Using SIESTA and LDA, we determined the band gap and formation energy of 8 crystals of space group Fm-3m. The table summarizes these results.

```
crystal	band gap (eV)	formation energy (eV/atom)
TiRh7	0.0	-0.3528
Ca2FeI6	0.0	-1.1733
Rb2TeBr6	1.4	-1.4818
TiSnPb2O6	2.6	-2.2844
Rb2NbSbO6	1.7	-2.3365
Sr2VAlO6	1.3	-3.3829
Sr2NbAlO6	3.0	-3.5270
Sr2TaAlO6	3.6	-3.6082
```

The extremes of the formation energy were -0.3528 eV/atom for TiRh7 and -3.6082 eV/atom for Sr2TaAlO6. A higher formation energy was, as a rule, accompanied by a smaller band gap.

Against this tendency, the formation energy of TiSnPb2O6 (-2.2844 eV/atom) exceeded that of Sr2VAlO6 (-3.3829 eV/atom), while the band gap of TiSnPb2O6, at 2.6 eV, was larger than that of Sr2VAlO6, at 1.3 eV. Along the series Sr2VAlO6 -3.3829 eV/atom, Sr2NbAlO6 -3.5270 eV/atom, Sr2TaAlO6 -3.6082 eV/atom, in which one element was replaced by the next one down its group, the formation energy fell at every step.